Calculated ionisation energy, band gap and electron affinity for sheets that contain hafnium

Below are calculated ionisation energy, band gap and electron affinity for 10 sheets that contain hafnium. Method: TPSS, program: VASP 6.6.1. These runs start from structures that PBE had already relaxed.

| crystal | ionisation energy (eV) | band gap (eV) | electron affinity (eV) |
|---|---|---|---|
| HfS2 | 6.5 | 1.373 | 5.116 |
| ZrHfS4 | 6.5 | 1.270 | 5.253 |
| Hf2SeS3 | 6.1 | 0.999 | 5.130 |
| ZrHfSeS3 | 6.2 | 0.957 | 5.271 |
| Zr2Hf2Se3S5 | 6.1 | 0.854 | 5.228 |
| HfSeS | 5.9 | 0.742 | 5.151 |
| Zr2Hf2Se5S3 | 5.9 | 0.739 | 5.144 |
| Hf2Se3S | 5.8 | 0.718 | 5.071 |
| HfSe2 | 5.7 | 0.693 | 4.969 |
| ZrHfSe4 | 5.7 | 0.587 | 5.107 |

Of all the crystals here, HfSe2 has the smallest electron affinity, 4.969 eV, and ZrHfSeS3 the largest, 5.271 eV. There is a rough trend. A larger electron affinity usually comes with a higher ionisation energy. Compare Zr2Hf2Se3S5 and HfS2: Zr2Hf2Se3S5 has an electron affinity of 5.228 eV and HfS2 one of 5.116 eV, so Zr2Hf2Se3S5 has the larger electron affinity. Its ionisation energy is lower, though: 6.1 eV for Zr2Hf2Se3S5, 6.5 eV for HfS2. 5 of the crystals contain zirconium. Their electron affinity averages 5.201 eV, while the others come to 5.087 eV.